This table holds calculated volume per atom and Poisson's ratio for 10 crystals that contain bismuth. The method was r2SCAN, run in VASP 6.6.1.

```
crystal     structure  volume per atom (Å³)  Poisson's ratio
Sr2FeBiO6       Fm-3m                13.380           0.2786
BiO2             C2/c                14.299           0.2616
Ba2YBiO6        Fm-3m                15.957           0.2536
Li6BiAs        P4/mmm                16.598           0.1760
AgBiO2           R-3m                18.403           0.4100
YBi         rock salt                31.700           0.2447
Ba2Ag2BiSb      P-6m2                32.651           0.2333
KMgBi          P4/nmm                33.572           0.2354
Al2InBi3         P3m1                34.553           0.2775
NaLaBiI        P4/mmm                35.874           0.2602
```

The Poisson's ratio ranges from 0.1760 for Li6BiAs to 0.4100 for AgBiO2. No clear trend links the volume per atom to the Poisson's ratio in these crystals. Of the crystals listed, 4 contain oxygen. Their Poisson's ratio averages 0.3009, against 0.2379 for the others. Compare BiO2 and NaLaBiI. Their Poisson's ratio is close, at 0.2616 and 0.2602. Their volume per atom is far apart, at 14.299 Å³ and 35.874 Å³.